Calculations with rev-vdW-DF2 in VASP were performed for 6 crystals of the NiAs type that contain nitrogen, and the resulting lattice parameter c and formation energy are collected in the table below.

```
crystal  c (Å)  formation energy (eV/atom)
ZrN       5.48                       -1.92
PaN       6.07                       -1.33
TaN       5.62                       -1.25
MoN       5.68                       -0.61
InN       5.68                        0.33
BN        4.02                        0.40
```

In this set, the formation energy is highest for BN and lowest for ZrN, with values of 0.40 eV/atom and -1.92 eV/atom. In this set of crystals, the formation energy shows no clear dependence on the lattice parameter c.